Below are the calculated band gaps of 16 crystals that contain strontium. The calculations used LDA as implemented in GPAW 26.7.0. The crystal structures used here had been relaxed beforehand with PBEsol. The mean atomic mass depends only on the formula of a crystal and is therefore not part of the calculated results.

| crystal | structure | mean atomic mass (u) | band gap (eV) |
|---|---|---|---|
| Sr2HfSnO6 | I4/m | 56.8 | 4.10 |
| SrCaZr2O6 | P4/mmm | 40.6 | 3.25 |
| SrHf2PbO6 | P4/mmm | 74.8 | 3.17 |
| BaSrZr2O6 | Cmmm | 50.3 | 3.10 |
| Sr2ZrTiO6 | Pmm2 | 41.0 | 2.50 |
| BaSrTi2O6 | Pm | 41.7 | 1.95 |
| SrBe2N2 | I4/mcm | 26.7 | 1.94 |
| BaSr2Ti3O9 | P4/mmm | 40.0 | 1.78 |
| SrLi2Nb2O7 | I4/mmm | 33.3 | 1.53 |
| SrZrFe4Ge4 | C2/m | 69.3 | 0.00 |
| SrZrFe2O6 | P4/mmm | 38.7 | 0.00 |
| SrCd | R-3m | 100.0 | 0.00 |
| Sr2ZrTiS6 | P4/mmm | 50.7 | 0.00 |
| BaSrGe2O6 | P4/mmm | 46.6 | 0.00 |
| SrMn2P2 | P-3m1 | 51.9 | 0.00 |
| BaSrSi4 | P2/m | 56.2 | 0.00 |

Within this set, there is no evident tendency linking mean atomic mass with band gap. Although the mean atomic mass of Sr2HfSnO6 (56.8 u) is close to that of BaSrSi4 (56.2 u), the two differ noticeably in band gap, with 4.10 eV against 0.00 eV. Whether every crystal considered here can be made is not something these calculations can establish, and some exist only on paper.